Computed ionisation energy, electron affinity, minimum direct gap and surface energy for films with (11-20) faces

Here I report calculated ionisation energy, electron affinity, minimum direct gap and surface energy for 9 films with (11-20) faces. All values come from PBEsol calculations carried out in VASP.

<table>
<tr><th>crystal</th><th>crystal structure</th><th>film</th><th>ionisation energy (eV)</th><th>electron affinity (eV)</th><th>minimum direct gap (eV)</th><th>surface energy (J/m²)</th></tr>
<tr><td>YNbSN2(11-20)</td><td>P-6m2</td><td>3.6 Å</td><td>6.113</td><td>4.73</td><td>1.38</td><td>0.9</td></tr>
<tr><td>AlGaInN3(11-20)</td><td>P3m1</td><td>8.1 Å</td><td>5.312</td><td>4.35</td><td>1.00</td><td>1.6</td></tr>
<tr><td>Al3SbAs2(11-20)</td><td>P3m1</td><td>8.3 Å</td><td>5.130</td><td>4.32</td><td>1.09</td><td>0.7</td></tr>
<tr><td>Al2InP3(11-20)</td><td>P3m1</td><td>7.9 Å</td><td>5.602</td><td>4.28</td><td>1.51</td><td>0.8</td></tr>
<tr><td>CdPbTeSe(11-20)</td><td>P3m1</td><td>9.2 Å</td><td>4.816</td><td>3.50</td><td>1.57</td><td>0.2</td></tr>
<tr><td>BaTiSe3(11-20)</td><td>P3m1</td><td>4.5 Å</td><td>5.045</td><td>3.42</td><td>1.69</td><td>0.1</td></tr>
<tr><td>ZnCd2Te2S(11-20)</td><td>P3m1</td><td>4.3 Å</td><td>5.541</td><td>3.42</td><td>2.12</td><td>0.2</td></tr>
<tr><td>ScAlN2(11-20)</td><td>P3m1</td><td>10.0 Å</td><td>4.314</td><td>2.08</td><td>2.28</td><td>1.5</td></tr>
<tr><td>La2SeO2(11-20)</td><td>P-3m1</td><td>6.1 Å</td><td>4.001</td><td>2.01</td><td>2.09</td><td>0.9</td></tr>
</table>

The surface energy ranges from 0.1 J/m² for BaTiSe3(11-20) to 1.6 J/m² for AlGaInN3(11-20). Sorting the crystals by minimum direct gap reveals no clear pattern in the surface energy. The mean surface energy is 1.3 J/m² for the 3 crystals that contain nitrogen and 0.5 J/m² for those that do not. I find a similar minimum direct gap for ZnCd2Te2S(11-20) and La2SeO2(11-20), 2.12 eV against 2.09 eV, while the surface energy separates them clearly, 0.2 J/m² against 0.9 J/m².